For this numerical experiment the formation energy, effective hole mass, volume per atom and minimum direct gap of 8 crystals that contain aluminium were calculated with PBEsol, using VASP 6.6.1, and the results are collected in the following table.

```
crystal             formation energy (eV/atom)  hole mass (mₑ)  volume per atom (Å³)  minimum direct gap (eV)
Al3Ga2As4N (I-4m2)                      -0.404             0.1                  19.5                    0.398
AlIn3AsP3 (P3m1)                        -0.257             0.2                  24.7                    0.573
AlB5As2P4 (Cm)                          -0.168             0.2                  13.6                    1.327
GaAlP2 (Pmc2_1)                         -0.480             0.3                  20.3                    1.503
YScAl2N4 (P-42m)                        -1.402             2.5                  13.1                    1.705
Al7As3P4 (R3m)                          -0.507             0.4                  21.5                    2.023
YAl2N3 (Cmc2_1)                         -1.538             1.3                  12.4                    2.364
La2AlBiO6 (I4/m)                        -2.726             2.8                  13.4                    2.537
```

- The effective hole mass and the formation energy broadly move in opposite directions, so that crystals whose effective hole mass is larger usually have a lower formation energy.
- One pair that departs from this trend is AlB5As2P4 and Al3Ga2As4N. Although the effective hole mass of AlB5As2P4 is larger (0.2 mₑ compared with 0.1 mₑ), its formation energy of -0.168 eV/atom is higher than the -0.404 eV/atom found for Al3Ga2As4N.
- Splitting the table into the 4 crystals that contain arsenic and the rest, we obtain mean formation energy values of -0.334 eV/atom and -1.536 eV/atom, respectively.
- The formation energy of AlB5As2P4, -0.168 eV/atom, is the highest in the set, whereas that of La2AlBiO6, -2.726 eV/atom, is the lowest.